This table gives substitution energy, distance to the site's neighbours and change in volume per atom for 8 carbon-doped crystals. They were computed in MACE at the MACE-MPA-0 level.

```
crystal,crystal structure,defect,substitution energy (eV),mean distance to neighbours (Å),change in volume (%)
Al2GaIn2N5,R3m,"C-doped, cell of 30 atoms",2.14,2.045,0.325
NbN,WC type,"C-doped, +1.5% biaxial strain in the (0001) plane, cell of 36 atoms",2.10,2.252,0.194
Ti2N,I4_1/amd,"C-doped, cell of 30 atoms",2.07,2.094,0.295
ZrN,NiAs type,"C-doped, cell of 36 atoms",1.73,2.331,0.280
HfN,NiAs type,"C-doped, cell of 48 atoms",1.50,2.265,0.367
B2PN,Cm,"C-doped, cell of 24 atoms",1.36,1.677,0.876
Zr3HfN4,Pm-3m,"C-doped, cell of 32 atoms",1.26,2.278,0.305
CrAlB3,Cm,"C-doped, cell of 30 atoms",1.26,1.743,-0.641
```

The change in volume per atom and the distance to the site's neighbours show no clear relation in this table. At 2.331 Å, the distance to the site's neighbours of C-doped ZrN is the largest in the table. The smallest is that of C-doped B2PN, at 1.677 Å.

Only neutral defects are considered. Atoms removed or added are exchanged with the pure elements.